### Defect formation energy, maximum shift of a host atom and maximum gap near the Fermi level of point defects in crystals that contain hydrogen

For 6 point defects in crystals that contain hydrogen, the defect formation energy, maximum shift of a host atom and maximum gap near the Fermi level given here were calculated with PBE+D3(BJ), using VASP.

<table>
<tr><th>crystal</th><th>crystal structure</th><th>defect</th><th>defect formation energy (eV)</th><th>max. shift of a host atom (Å)</th><th>max. gap near the Fermi level (eV)</th></tr>
<tr><td>AlHO2</td><td>Cmc2_1</td><td>H vacancy, +0.8% biaxial strain in the (010) plane, cell of 31 atoms</td><td>3.10</td><td>0.140</td><td>5.07</td></tr>
<tr><td>Mg4H2O5</td><td>P-3m1</td><td>O vacancy (site 2 of 3), cell of 43 atoms</td><td>3.94</td><td>0.951</td><td>4.95</td></tr>
<tr><td>Mg3H4O5</td><td>P-3m1</td><td>H vacancy (site 1 of 2), cell of 47 atoms</td><td>2.78</td><td>0.363</td><td>3.96</td></tr>
<tr><td>NaBH8O7</td><td>P-1</td><td>H vacancy (site 2 of 8), cell of 33 atoms</td><td>2.98</td><td>0.565</td><td>3.39</td></tr>
<tr><td>CdH2O2</td><td>P-3m1</td><td>Cd interstitial, +1% biaxial strain in the (0001) plane, cell of 46 atoms</td><td>2.09</td><td>2.115</td><td>1.34</td></tr>
<tr><td>Mg3H4Se5</td><td>P-3m1</td><td>Cu interstitial, cell of 37 atoms</td><td>1.98</td><td>1.622</td><td>1.20</td></tr>
</table>

Taken as a whole, the data suggest that a higher defect formation energy is usually accompanied by a larger maximum gap near the Fermi level. An exception is the O vacancy in Mg4H2O5 compared with the H vacancy in AlHO2: its defect formation energy is higher, 3.94 eV against 3.10 eV, yet its maximum gap near the Fermi level, 4.95 eV, is smaller than the 5.07 eV of the H vacancy in AlHO2. Among the crystals listed, the H vacancy in AlHO2 has the largest maximum gap near the Fermi level, at 5.07 eV, and the Cu interstitial in Mg3H4Se5 the smallest, at 1.20 eV.